**Crystals that contain barium: effective electron mass and minimum direct gap**

Below are effective electron mass and minimum direct gap of 12 crystals that contain barium. None of the values is measured. They were computed in VASP 6.6.1 with r2SCAN+rVV10. The geometries are r2SCAN-relaxed. The mean atomic mass column needs no calculation. The formula alone fixes it.

```
crystal              electron mass (mₑ)  minimum direct gap (eV)  mean atomic mass (u)
Ba2ScNbO6 (P4/mmm)                0.458                      1.0                  50.9
BaAg2S2 (I4/mmm)                  0.220                      1.4                  83.4
Ba2ZrPbO6 (P4/mmm)                0.302                      2.2                  66.9
Ba3TiSn2O9 (P4/mmm)               0.265                      2.3                  56.1
BaSr2Sn3O9 (P4/mmm)               0.215                      2.7                  54.2
Ba2ZrPbO6 (Fm-3m)                 0.373                      2.7                  66.9
Ba2ZrTiO6 (P4/mmm)                0.668                      2.7                  51.0
Ba3Ti2SnO9 (Cmmm)                 2.174                      2.8                  51.4
Ba3ZrTi2O9 (Pmm2)                 0.810                      2.9                  49.5
Ba3MgNb2O9 (P-3m1)                0.786                      3.4                  51.1
BaSr2Zr3O9 (P4/mmm)               0.513                      4.1                  48.7
BaCaHf2O6 (I-42m)                 0.826                      4.7                  63.0
```

The minimum direct gap and the effective electron mass tend to rise together. Crystals with a larger minimum direct gap mostly have a larger effective electron mass. BaSr2Sn3O9 and Ba2ScNbO6 form an exception. BaSr2Sn3O9 has a larger minimum direct gap (2.7 eV against 1.0 eV). Its effective electron mass is smaller all the same (0.215 mₑ against 0.458 mₑ). Another departure involves BaSr2Zr3O9 and Ba3Ti2SnO9. With 4.1 eV, BaSr2Zr3O9 exceeds the 2.8 eV of Ba3Ti2SnO9 in minimum direct gap. The effective electron mass of BaSr2Zr3O9 still does not follow. At 0.513 mₑ, it is smaller than the 2.174 mₑ of Ba3Ti2SnO9. At the top of the minimum direct gap range is BaCaHf2O6, with 4.7 eV. At the bottom is Ba2ScNbO6, with 1.0 eV.